We start from a table of 12 point defects in crystals that contain antimony. For each one it gives the maximum shift of a host atom and outward shift of the neighbours, as calculated with PBE in the unnamed code.

```
crystal,crystal structure,defect,max. shift of a host atom (Å),mean outward shift of neighbours (Å)
GaInSbP,R3m,"In vacancy, cell of 27 atoms",0.61,-0.483
Ga2BiSb,R3m,"Bi vacancy, cell of 27 atoms",0.76,-0.411
Ga5In3Sb8,Pm,"Ga vacancy (site 3 of 5), cell of 31 atoms",0.47,-0.270
AlGaIn2Sb4,Cm,"Sb vacancy (next to 1 Al, 2 Ga and 1 In), cell of 31 atoms",1.25,-0.252
Al12SbAs9P2,Pm,"As vacancy (site 1 of 6), cell of 23 atoms",0.56,-0.172
Al2In2Sb3As,Pm,"Al-on-In antisite (site 4 of 4), cell of 32 atoms",0.13,-0.125
Hf6NiSb2,P-62m,"Sb vacancy, cell of 26 atoms",0.09,-0.046
LaFe4Sb12,Im-3,"Fe vacancy, cell of 33 atoms",0.02,0.005
BaSrPt2Sb6,Amm2,"Pt vacancy (site 2 of 2), cell of 29 atoms",0.21,0.060
In3SbAs2,Pm,"Sb-on-In antisite (site 1 of 6), cell of 24 atoms",0.16,0.091
Ga3InSb2As2,P3m1,"Sb-on-As antisite (next to 3 Ga and 1 In), +1.6% biaxial strain in the (0001) plane, cell of 32 atoms",0.17,0.118
Al2Ga2InSb5,R3m,"In-on-Al antisite (site 1 of 2), cell of 30 atoms",0.13,0.128
```

On the whole, the outward shift of the neighbours decreases as the maximum shift of a host atom increases. Not every pair follows this. Although the Sb-on-As antisite in Ga3InSb2As2 has a larger maximum shift of a host atom than the Sb vacancy in Hf6NiSb2 (0.17 Å against 0.09 Å), its outward shift of the neighbours is larger (0.118 Å against -0.046 Å).